VASP calculations with r2SCAN supplied the density of states near the Fermi level and formation energy of the 15 crystals that contain scandium tabulated below.

```
crystal            DOS within 0.2 eV of the Fermi level (states/eV per atom)  formation energy (eV/atom)
ScZn3B (Pm-3m)                                                         0.593                       0.206
Mg2Sc (P6_3/mmc)                                                       0.975                       0.027
ScHf5 (P-62m)                                                          0.627                      -0.008
MgScTaAs (Pmmn)                                                        0.609                      -0.158
Sc5NiAg4 (P4/mmm)                                                      0.742                      -0.311
ScNbH2 (Pmmm)                                                          0.382                      -0.365
Sc6GaTe2 (P-62m)                                                       1.002                      -0.820
ScPS2 (C2/c)                                                           0.394                      -0.983
YScSb (P4/nmm)                                                         0.809                      -1.020
ScAsS2 (C2/c)                                                          0.201                      -1.117
ScSb (rock salt)                                                       0.145                      -1.128
Sc4GaPt3 (R-3m)                                                        0.515                      -1.167
Sc2BiP (P6_3/mmc)                                                      0.423                      -1.250
ScBiS2 (C2/c)                                                          0.120                      -1.425
ScAs (NiAs type)                                                       0.127                      -1.529
```

The density of states near the Fermi level and the formation energy mostly rise together in this table. Against the trend, Sc6GaTe2 combines a higher density of states near the Fermi level than ScZn3B (1.002 states/eV per atom versus 0.593 states/eV per atom) with a lower formation energy (-0.820 eV/atom versus 0.206 eV/atom). In this set the formation energy is highest for ScZn3B (0.206 eV/atom) and lowest for ScAs (-1.529 eV/atom). Among the 3 crystals that contain sulfur, the formation energy averages -1.175 eV/atom. The remaining crystals average -0.627 eV/atom.